### Fermi velocity and density of states near the Fermi level of crystals that contain tantalum

The table below gives the Fermi velocity and density of states near the Fermi level of 15 crystals that contain tantalum, calculated with PBEsol in FLEUR. Note on method: the structures were relaxed with r2SCAN ahead of, and independently of, the calculations reported here. The mean atomic mass is not a calculated result but follows directly from the chemical formula.

<table>
<tr><th>crystal</th><th>mean Fermi velocity (×10⁵ m/s)</th><th>DOS within 0.2 eV of the Fermi level (states/eV per atom)</th><th>mean atomic mass (u)</th></tr>
<tr><td>TiTaCN (P4/mmm)</td><td>7.9</td><td>0.347</td><td>63.7</td></tr>
<tr><td>TaMoN2 (P-6m2)</td><td>4.8</td><td>0.456</td><td>76.2</td></tr>
<tr><td>TaCo3 (Cu3Au type)</td><td>2.5</td><td>0.985</td><td>89.4</td></tr>
<tr><td>TaWN2 (Imm2)</td><td>5.5</td><td>0.347</td><td>98.2</td></tr>
<tr><td>TaCo2Rh (P4/mmm)</td><td>3.1</td><td>0.850</td><td>100.4</td></tr>
<tr><td>TaSi (Cmmm)</td><td>8.3</td><td>0.413</td><td>104.5</td></tr>
<tr><td>Ta2AlCu (Pmmm)</td><td>4.1</td><td>0.534</td><td>113.1</td></tr>
<tr><td>TaNi (P4/nmm)</td><td>4.3</td><td>0.546</td><td>119.8</td></tr>
<tr><td>TaWAs2 (Pmm2)</td><td>4.2</td><td>0.420</td><td>128.7</td></tr>
<tr><td>LuYZrTa (Pmm2)</td><td>2.4</td><td>1.068</td><td>134.0</td></tr>
<tr><td>TaPd (R-3m)</td><td>4.9</td><td>0.862</td><td>143.7</td></tr>
<tr><td>TaPd (P4/nmm)</td><td>4.5</td><td>0.551</td><td>143.7</td></tr>
<tr><td>TaAg (P4/nmm)</td><td>4.2</td><td>0.817</td><td>144.4</td></tr>
<tr><td>TaPt (P4/nmm)</td><td>5.2</td><td>0.477</td><td>188.0</td></tr>
<tr><td>TaAu2 (I4/mmm)</td><td>3.7</td><td>0.717</td><td>191.6</td></tr>
</table>

As a rule, though not without exceptions, the crystals with a higher Fermi velocity are those with a lower density of states near the Fermi level. One departure from the trend involves TaPd (R-3m) and Ta2AlCu. The Fermi velocity is 4.9 ×10⁵ m/s for TaPd (R-3m) and 4.1 ×10⁵ m/s for Ta2AlCu, whereas the density of states near the Fermi level is 0.862 states/eV per atom and 0.534 states/eV per atom respectively, so the density of states near the Fermi level of TaPd (R-3m) is higher despite its higher Fermi velocity. The 3 crystals that contain nitrogen have a mean Fermi velocity of 6.1 ×10⁵ m/s, against 4.3 ×10⁵ m/s for the rest.